For 16 point defects in crystals that contain phosphorus, the table gives the change in volume per atom and distance to the site's neighbours as calculated with PET-OMAD-S in UPET.

| crystal | crystal structure | defect | change in volume (%) | mean distance to neighbours (Å) |
|---|---|---|---|---|
| Ta2Nb2AsP3 | Cm | 25% Mo | -1.12 | 2.52 |
| ZrCdP2 | P3m1 | Ti-doped, cell of 36 atoms | -1.06 | 2.53 |
| Al2Ga2Sb2AsP | Pm | 25% Si | -0.93 | 2.52 |
| Sc7P3 | P6_3mc | Nb-doped, cell of 40 atoms | -0.79 | 2.59 |
| TiWPC | R3m | O-doped, cell of 28 atoms | -0.74 | 2.51 |
| Al4AsP3 | Pm | S-doped, cell of 32 atoms | -0.34 | 2.44 |
| Zr2As3P | Pm | 12.5% Hf | -0.21 | 2.79 |
| Cd2AsP3 | C2 | In-doped, cell of 24 atoms | 0.47 | 2.65 |
| Al4PN3 | P3m1 | Te-doped, cell of 32 atoms | 1.57 | 2.61 |
| Al2GaP3 | Cm | Sn-doped, cell of 24 atoms | 1.67 | 2.50 |
| Al6As5P | Pm | Mg-doped, cell of 24 atoms | 1.72 | 2.53 |
| AlGa2PN2 | P3m1 | Cd-doped, cell of 36 atoms | 1.92 | 2.29 |
| GaP | zinc blende | Te-doped, cell of 32 atoms | 2.35 | 2.64 |
| PdP2 | Pa-3 | 25% Ag | 2.82 | 2.48 |
| Al2GaAs2P | Cm | 25% Te | 2.97 | 2.67 |
| Ga4In3As5P2 | R3m | 20% Te | 4.94 | 2.77 |

In the table, the largest distance to the site's neighbours belongs to Zr2As3P with 12.5% Hf (2.79 Å) and the smallest distance to the site's neighbours to Cd-doped AlGa2PN2 (2.29 Å). The change in volume per atom and the distance to the site's neighbours show no clear relation in this table.